Calculated maximum atomic spin moment and volume per atom for crystals that contain oxygen

The table lists the maximum atomic spin moment and volume per atom of 8 crystals that contain oxygen, calculated with PBEsol in GPAW 26.7.0.

| crystal | structure | max. spin moment of an atom (μB) | volume per atom (Å³) |
|---|---|---|---|
| VMnO3 | R32 | 3.9 | 10.118 |
| TiNbV2O8 | P2/m | 1.2 | 10.468 |
| ZnNiO2 | Cm | 1.2 | 11.291 |
| NbVSn2O8 | Immm | 1.7 | 11.569 |
| BaFeO3 | cubic perovskite | 2.8 | 11.926 |
| BaSrCo2O6 | P-6m2 | 0.8 | 12.298 |
| TaFePb2O6 | C2/m | 4.0 | 12.685 |
| Ba2FeTeO6 | Fm-3m | 3.7 | 13.568 |

Across these crystals, the maximum atomic spin moment does not follow the volume per atom in any clear way.